### Table of mean nearest-neighbour distance and band gap for crystals that contain magnesium

For 11 crystals that contain magnesium, the mean nearest-neighbour distance and band gap given here come from PBEsol+SOC calculations run in VASP. Values of mean atomic mass come from the chemical formula rather than from the calculations.

| crystal | structure | mean atomic mass (u) | mean nearest-neighbour distance (Å) | band gap (eV) |
|---|---|---|---|---|
| Mg5ZnTe6 | P-31m | 79.38 | 2.92 | 0.000 |
| MgTe | wurtzite | 75.95 | 2.79 | 2.122 |
| MgAuSn | half-Heusler | 113.33 | 2.77 | 0.000 |
| MgZnTe2 | P-4m2 | 86.22 | 2.68 | 1.254 |
| Mg4As2Te | P-6m2 | 53.52 | 2.58 | 0.677 |
| MgSe | wurtzite | 51.64 | 2.57 | 2.422 |
| Mg4As2Se | P-6m2 | 46.58 | 2.54 | 0.461 |
| Mg4As2S | P-6m2 | 39.87 | 2.50 | 0.465 |
| MgS | wurtzite | 28.18 | 2.44 | 3.306 |
| Mg3InC | Pm-3m | 39.95 | 2.41 | 0.000 |
| Mg2C | antifluorite | 20.21 | 2.35 | 0.682 |

Among these crystals, the largest mean nearest-neighbour distance belongs to Mg5ZnTe6 and the smallest mean nearest-neighbour distance to Mg2C. The mean atomic mass tends to follow the mean nearest-neighbour distance: a larger mean nearest-neighbour distance usually comes with a higher mean atomic mass. The tendency does not hold for Mg5ZnTe6 and MgAuSn. With a larger mean nearest-neighbour distance (2.92 Å against 2.77 Å), Mg5ZnTe6 still has a lower mean atomic mass (79.38 u against 113.33 u). Along Mg4As2S 2.50 Å, Mg4As2Se 2.54 Å, Mg4As2Te 2.58 Å, where only one element changes down its group, the mean nearest-neighbour distance rises at each step.